The rows hold 9 crystals of three elements. Their density of states near the Fermi level, volume per atom and density are calculated values, obtained with LAK in VASP. The mean atomic masses need no calculation. The formulas fix them.

| crystal | structure | mean atomic mass (u) | DOS within 0.2 eV of the Fermi level (states/eV per atom) | volume per atom (Å³) | density (g/cm³) |
|---|---|---|---|---|---|
| Al2SnC2 | P-3m1 | 39.3 | 0.2 | 14.135 | 4.62 |
| NbV2N3 | P-6 | 39.5 | 0.3 | 10.382 | 6.31 |
| Al2PbC2 | P-3m1 | 57.0 | 0.2 | 14.600 | 6.49 |
| TiGaNi2 | Heusler | 58.7 | 0.8 | 12.975 | 7.52 |
| Ti3AlRh4 | Im-3m | 72.8 | 1.2 | 14.959 | 8.08 |
| NbCo2Ag | Heusler | 79.7 | 0.4 | 14.213 | 9.31 |
| Ga4Sb3N | P-43m | 82.3 | 0.4 | 24.987 | 5.47 |
| In5Sb3N2 | I-4m2 | 96.7 | 0.3 | 27.539 | 5.83 |
| Hf2SiGe | Pmmm | 114.4 | 0.4 | 18.617 | 10.21 |

Sort the rows by mean atomic mass, and the volume per atom mostly rises along with it. NbV2N3 breaks the tendency. With 39.5 u, its mean atomic mass is higher than the 39.3 u of Al2SnC2. Its volume per atom of 10.382 Å³ is smaller than the 14.135 Å³ of Al2SnC2. The crystals that contain nitrogen, 3 of them, have a mean volume per atom of 20.969 Å³. For those that do not, it is 14.916 Å³.